On the band gaps of crystals that contain magnesium

Using Quantum ESPRESSO 7.5 with PBE, the band gaps were computed for 9 crystals that contain magnesium. The table below summarises the results. The crystal structures had been relaxed with LDA before these calculations were made. The mean atomic mass did not come from the calculations. It was obtained directly from the formula of each crystal. Calculations at the PBE level usually yield smaller band gaps than experiment.

```
crystal      structure  band gap (eV)  mean atomic mass (u)
MgHf2ZnO6           R3          4.755                  54.3
MgZnSe2         P6_3mc          1.799                  61.9
Mg3Sn         P6_3/mmc          0.000                  47.9
MgCuAg            Imma          0.000                  65.2
Mg3Zn2Cd3S8         Pm          2.040                  49.8
Mg2CdHg2Te5      I-4m2          0.654                 120.0
MgSnN2             R3m          0.000                  42.8
SrMg4Ti          P-6m2          0.000                  38.8
MgSiN2             R3m          1.727                  20.1
```

Averaged over the 3 crystals that contain zinc, the band gap was 2.865 eV, and over the remaining ones 0.397 eV. The values did not reveal any clear connection between the mean atomic mass and the band gap.